Band gap, volume per atom and density for a set of crystals that contain strontium

Listed below are 10 crystals that contain strontium with their band gap, volume per atom and density. These are calculated values, obtained with WC in SIESTA 5.4.2.

```
crystal             band gap (eV)  volume per atom (Å³)  density (g/cm³)
SrCaTi2O6 (P4mm)             1.80                  11.7              4.5
BaSrTi2O6 (I4mm)             1.78                  12.3              5.6
SrHfO3 (Imma)                3.93                  13.5              7.7
Sr2ZrHfO6 (Amm2)             3.44                  14.0              6.4
SrLi4N2 (I4_1/amd)           0.93                  14.1              2.4
SrCaO2 (P4/mmm)              3.20                  15.4              4.3
SrCdPF (P4/nmm)              1.38                  19.5              5.3
Sr2N (R-3m)                  0.00                  27.9              3.7
Sr2AsBr (R-3m)               1.42                  32.1              4.3
Sr3La4 (Cm)                  0.00                  40.0              4.8
```

The band gap and the volume per atom tend to move in opposite directions: crystals with a larger band gap mostly show a smaller volume per atom. This does not hold for SrHfO3 and SrCaTi2O6. The band gap of SrHfO3 is larger, at 3.93 eV against 1.80 eV, but its volume per atom is larger, at 13.5 Å³ against 11.7 Å³. Likewise, Sr2ZrHfO6 has a larger band gap than BaSrTi2O6, at 3.44 eV against 1.78 eV, but a larger volume per atom, at 14.0 Å³ against 12.3 Å³. Taking separately the 5 crystals that contain oxygen, I find a mean band gap of 2.83 eV, compared with 0.75 eV for the other crystals.

Please bear in mind that some of these crystals exist only on paper, and calculations of this kind cannot show whether all of them can be made.